Below are 11 crystals that contain boron with their density, maximum zone-centre phonon frequency without LO shift and minimum optical phonon frequency, as calculated using SevenNet 0.13.0 with SevenNet-l3i5.

| crystal | structure | density (g/cm³) | max. phonon at Γ, no LO shift (cm⁻¹) | min. optical phonon at Γ (cm⁻¹) |
|---|---|---|---|---|
| MnFe2PdB2 | Cmm2 | 8.1 | 551.0 | −119.93 |
| FeCoB2 | P2_1/m | 7.2 | 611.4 | 164.16 |
| VCoB2 | I-4m2 | 6.4 | 752.9 | 130.97 |
| CeB6 | Pm-3m | 4.9 | 1365.1 | 151.39 |
| B3AsPN | P3m1 | 4.0 | 1119.2 | −377.92 |
| B5SbAs4 | R3m | 5.4 | 655.9 | 65.43 |
| YGa2BN4 | Pm | 5.1 | 1020.4 | −430.83 |
| LiBSe2 | P3m1 | 4.0 | 716.6 | 81.93 |
| MnFe2PtB2 | Cmm2 | 10.7 | 596.7 | −112.38 |
| In5BN6 | Cm | 6.6 | 752.3 | 84.30 |
| MnWB8 | P2/m | 6.6 | 933.5 | 130.25 |

By and large, maximum zone-centre phonon frequency without LO shift decreases as density increases across these crystals. One exception: MnWB8 has the higher density (6.6 g/cm³ against 4.0 g/cm³ for LiBSe2), yet its maximum zone-centre phonon frequency without LO shift (933.5 cm⁻¹) is higher than that of LiBSe2 (716.6 cm⁻¹). In5BN6 and B5SbAs4 form a further exception. In5BN6 has the higher density (6.6 g/cm³ against 5.4 g/cm³), yet its maximum zone-centre phonon frequency without LO shift (752.3 cm⁻¹) is higher than that of B5SbAs4 (655.9 cm⁻¹). Per the usual convention, the table gives imaginary phonon frequencies as negative numbers. Should any appear for a structure, that structure is unstable in the form listed.